**Crystals of two elements compared by volume per atom, minimum optical phonon frequency and maximum zone-centre phonon frequency without LO shift**

Each row gives the calculated volume per atom, minimum optical phonon frequency and maximum zone-centre phonon frequency without LO shift of one of 9 crystals of two elements (MACE-MPA-0+D3(BJ), MACE).

| crystal | structure | volume per atom (Å³) | min. optical phonon at Γ (cm⁻¹) | max. phonon at Γ, no LO shift (cm⁻¹) |
|---|---|---|---|---|
| SiO2 | rutile | 7.99 | 229.0 | 944 |
| BeF2 | P3_121 | 11.75 | 90.7 | 827 |
| NaN3 | R-3m | 15.42 | 147.0 | 2214 |
| HfS2 | CdI2 type | 21.59 | 174.2 | 334 |
| Sc2Se3 | R-3m | 23.02 | 66.1 | 289 |
| AuBr | P4_2/ncm | 27.45 | 22.5 | 243 |
| LiI | wurtzite | 30.88 | 28.2 | 315 |
| MgTe | wurtzite | 33.04 | 31.5 | 255 |
| AsCl3 | R-3 | 33.07 | 31.6 | 390 |

In most pairs of crystals, the one with the larger volume per atom has the lower minimum optical phonon frequency. The trend fails for AsCl3 against AuBr. With the larger volume per atom (33.07 Å³ against 27.45 Å³), AsCl3 has the higher minimum optical phonon frequency (31.6 cm⁻¹ against 22.5 cm⁻¹). Of all entries, AsCl3 has the largest volume per atom, at 33.07 Å³, while SiO2 has the smallest, at 7.99 Å³.